## Results for point defects in crystals that contain carbon: maximum shift of a host atom and gap between filled and empty levels

Below are 14 point defects in crystals that contain carbon. For each, the maximum shift of a host atom and gap between filled and empty levels were calculated. The calculations used GFN1-xTB in tblite 0.8.0.

```json
[
  {"crystal": "Si6Ge5C", "crystal structure": "Pmm2", "defect": "C-on-Si antisite (site 4 of 4), cell of 48 atoms", "max. shift of a host atom (Å)": 0.45, "gap between filled and empty levels (eV)": 0.00},
  {"crystal": "SiC3", "crystal structure": "P-4m2", "defect": "Si-on-C antisite (next to 2 C and 2 Si), +1% biaxial strain in the (001) plane, cell of 32 atoms", "max. shift of a host atom (Å)": 0.26, "gap between filled and empty levels (eV)": 1.17},
  {"crystal": "Si3PbC4", "crystal structure": "Pmm2", "defect": "C vacancy (next to 2 Si), cell of 31 atoms", "max. shift of a host atom (Å)": 0.31, "gap between filled and empty levels (eV)": 0.00},
  {"crystal": "Si4SnC5", "crystal structure": "R3m", "defect": "Sn-on-Si antisite (site 3 of 4), cell of 40 atoms", "max. shift of a host atom (Å)": 0.18, "gap between filled and empty levels (eV)": 1.70},
  {"crystal": "Si3Ge3SnC", "crystal structure": "Cm", "defect": "C-on-Ge antisite (site 2 of 3), cell of 32 atoms", "max. shift of a host atom (Å)": 0.42, "gap between filled and empty levels (eV)": 0.00},
  {"crystal": "SiC4", "crystal structure": "R3m", "defect": "C vacancy (site 4 of 8), cell of 39 atoms", "max. shift of a host atom (Å)": 0.21, "gap between filled and empty levels (eV)": 0.00},
  {"crystal": "Si3SnC4", "crystal structure": "P-43m", "defect": "C-on-Si antisite, cell of 32 atoms", "max. shift of a host atom (Å)": 0.29, "gap between filled and empty levels (eV)": 1.96},
  {"crystal": "Si3Ge2C5", "crystal structure": "R3m", "defect": "C vacancy (site 2 of 5), cell of 39 atoms", "max. shift of a host atom (Å)": 0.40, "gap between filled and empty levels (eV)": 0.82},
  {"crystal": "Si5SnC6", "crystal structure": "Pm", "defect": "Si vacancy (site 3 of 5), cell of 23 atoms", "max. shift of a host atom (Å)": 0.75, "gap between filled and empty levels (eV)": 0.21},
  {"crystal": "C", "crystal structure": "P6_3/mmc", "defect": "F interstitial, cell of 37 atoms", "max. shift of a host atom (Å)": 0.22, "gap between filled and empty levels (eV)": 0.00},
  {"crystal": "Si6SnC", "crystal structure": "P-42m", "defect": "C vacancy, cell of 31 atoms", "max. shift of a host atom (Å)": 0.31, "gap between filled and empty levels (eV)": 0.00},
  {"crystal": "SiC", "crystal structure": "P3m1", "defect": "C vacancy (site 2 of 3), cell of 23 atoms", "max. shift of a host atom (Å)": 0.16, "gap between filled and empty levels (eV)": 0.08},
  {"crystal": "Si4PbC5", "crystal structure": "R3m", "defect": "C vacancy (site 2 of 5), cell of 29 atoms", "max. shift of a host atom (Å)": 0.36, "gap between filled and empty levels (eV)": 0.35},
  {"crystal": "Si7SnC8", "crystal structure": "Pm", "defect": "Si vacancy (site 4 of 7), cell of 31 atoms", "max. shift of a host atom (Å)": 0.35, "gap between filled and empty levels (eV)": 0.04}
]
```

Here the maximum shift of a host atom does not follow the gap between filled and empty levels in any clear pattern.